**Bulk modulus, volume per atom and Debye temperature of crystals that contain cadmium**

The values in the table were obtained from MACE-MPA-0 calculations in MACE and cover the bulk modulus, volume per atom and Debye temperature of 11 crystals that contain cadmium.

| crystal | bulk modulus (GPa) | volume per atom (Å³) | elastic Debye temperature (K) |
|---|---|---|---|
| CaLa2CdAg4 (P4/mmm) | 48 | 25.7 | 162 |
| MgCdSi2As2P2 (P-4) | 73 | 22.9 | 318 |
| MgCdSi4Sn2O12 (C2) | 95 | 12.7 | 443 |
| CdHg2Te3 (P3m1) | 36 | 37.0 | 142 |
| CdO (zinc blende) | 89 | 17.1 | 221 |
| MgAl4CdS8 (F-43m) | 83 | 19.5 | 408 |
| Mg2Cd2SeS3 (Amm2) | 50 | 25.6 | 234 |
| ZnCdCu2O4 (Cm) | 107 | 13.1 | 270 |
| GaCd2AgSe2S2 (Fmm2) | 47 | 26.1 | 199 |
| Al3InCd2O8 (R-3m) | 152 | 11.6 | 500 |
| ZnCdSeS (Pmm2) | 52 | 24.8 | 231 |

Across the table, the volume per atom was generally smaller for crystals whose bulk modulus was higher. Against this tendency, ZnCdCu2O4 had a higher bulk modulus than MgCdSi4Sn2O12 (107 GPa against 95 GPa) but a volume per atom that was larger (13.1 Å³ against 12.7 Å³). Of the crystals in the table, Al3InCd2O8 had the highest bulk modulus, at 152 GPa, and CdHg2Te3 the lowest bulk modulus, at 36 GPa. Averaged over the 4 crystals that contain oxygen, the bulk modulus was 111 GPa. For the other crystals, the mean was 56 GPa.